Crystals of space group P6_3/mmc that contain oxygen: minimum direct gaps

Calculations with PBE0, performed in VASP, provide the minimum direct gaps of the 10 crystals of space group P6_3/mmc that contain oxygen tabulated below. The crystal structures had been relaxed with PBEsol beforehand. The mean atomic mass is obtained from the formula of each compound and is therefore not an outcome of the calculations.

| crystal | minimum direct gap (eV) | mean atomic mass (u) |
|---|---|---|
| ScBiO3 | 3.567 | 60.39 |
| GaInO3 | 4.202 | 46.51 |
| LaScO3 | 5.787 | 46.37 |
| ScInO3 | 4.664 | 41.55 |
| GaCuO2 | 4.569 | 41.32 |
| YScO3 | 5.688 | 36.37 |
| YAlO3 | 6.446 | 32.78 |
| ScGaO3 | 5.585 | 32.54 |
| AlCuO2 | 4.677 | 30.63 |
| NaAlO2 | 3.925 | 20.49 |

The crystals YAlO3 and ScBiO3 mark the two ends of the range in minimum direct gap, with 6.446 eV and 3.567 eV, respectively. Knowledge of the minimum direct gap of a crystal in this table gives little indication of its mean atomic mass.